Crystals that contain strontium: band gaps

The band gaps were calculated for 15 crystals that contain strontium. The method is r2SCAN. The program is the unnamed code. Note on the mean atomic mass: it is taken from the formula. It was not calculated.

```
crystal                    mean atomic mass (u)  band gap (eV)
SrTlI3 (cubic perovskite)                   135           2.92
SrBeTe5 (P4/mmm)                            105           0.00
SrPd2As2 (I4/mmm)                            90           0.00
Sr2Y (cubic Laves)                           88           0.00
Sr3Y (Cu3Au type)                            88           0.00
Sr3Y (P6_3/mmc)                              88           0.00
Rb3Sr (Cu3Au type)                           86           0.00
SrBr2 (Pnma)                                 82           5.15
SrBi2O6 (P-31m)                              67           1.83
SrCdCl4 (P-3m1)                              57           3.98
Sr3Sn2O7 (Cmcm)                              51           3.15
SrSnO3 (Pm-3m)                               51           2.23
KSrCl3 (cubic perovskite)                    47           5.19
KSrZrSbO6 (F-43m)                            44           4.19
SrO2 (I4/mmm)                                40           3.48
```

The band gap and the mean atomic mass tend to move in opposite directions. A larger band gap mostly goes with a lower mean atomic mass. SrTlI3 is an exception. Its band gap is larger than that of Rb3Sr (2.92 eV against 0.00 eV). But its mean atomic mass is higher: 135 u against 86 u.